Calculations with VASP at the r2SCAN level supply the lattice parameter a, density, lattice parameter b and minimum direct gap of the 6 crystals of space group Pna2_1 that contain oxygen assembled in the table.

```
crystal  a (Å)  density (g/cm³)  b (Å)  minimum direct gap (eV)
Al2O3    4.833              3.8  8.307                    6.009
AlAgO2   5.392              5.4  6.969                    1.460
MgZnO2   5.645              4.3  6.492                    2.714
LiGaO2   5.409              4.2  6.358                    3.918
LiAlO2   5.254              2.7  6.251                    6.072
CdTiO3   5.440              6.2  5.321                    2.735
```

- At one end of the range of lattice parameters a stands MgZnO2 with 5.645 Å, at the other Al2O3 with 4.833 Å.
- In most of these crystals a higher density is matched by a larger lattice parameter a, although this holds as a tendency rather than a rule.
- One pair that goes against it is Al2O3 and LiAlO2. Although Al2O3 has the higher density, 3.8 g/cm³ compared with 2.7 g/cm³, its lattice parameter a of 4.833 Å is smaller than the 5.254 Å of LiAlO2.
- The 3 crystals that contain aluminium have a mean lattice parameter a of 5.160 Å, compared with 5.498 Å for the remainder.